The table lists the volume per atom and minimum direct gap of 16 crystals that contain indium, all calculated with LDA in Quantum ESPRESSO 7.5.

| crystal | volume per atom (Å³) | minimum direct gap (eV) |
|---|---|---|
| Sc2AlInO6 (R3) | 10.72 | 3.8 |
| VInO4 (Cmcm) | 13.06 | 3.2 |
| TaInO4 (P-4m2) | 10.80 | 3.1 |
| ScAlInN3 (C2/m) | 10.56 | 2.6 |
| ScInO3 (P3m1) | 11.24 | 2.4 |
| ScGaInN3 (P3m1) | 10.74 | 1.8 |
| Al3InN4 (P3m1) | 11.38 | 1.5 |
| AlIn2P3 (Imm2) | 22.97 | 1.3 |
| AlIn2P3 (P3m1) | 23.05 | 1.2 |
| ScInN2 (P4/mmm) | 11.58 | 1.0 |
| GaInP2 (Pmn2_1) | 22.00 | 0.9 |
| Y3InN4 (Cmmm) | 13.58 | 0.7 |
| Ga2InN3 (P3m1) | 12.35 | 0.6 |
| GaInAsP (P3m1) | 23.35 | 0.3 |
| InSe (R3m) | 27.67 | 0.2 |
| In2Cd3SnO8 (Cm) | 13.67 | 0.1 |

Among these crystals, ScAlInN3 has the smallest volume per atom, 10.56 Å³, and InSe the largest, 27.67 Å³. On the whole, the volume per atom is smaller where the minimum direct gap is larger, although the rule is not strict. One exception is AlIn2P3 (Imm2), which has a larger minimum direct gap than Ga2InN3 (1.3 eV against 0.6 eV) but a larger volume per atom (22.97 Å³ against 12.35 Å³). Among the crystals, 4 contain phosphorus. Their volume per atom averages 22.84 Å³, while that of the others averages 13.11 Å³. With LDA, the calculated volumes are generally a little smaller than measured, and the densities correspondingly a little too high.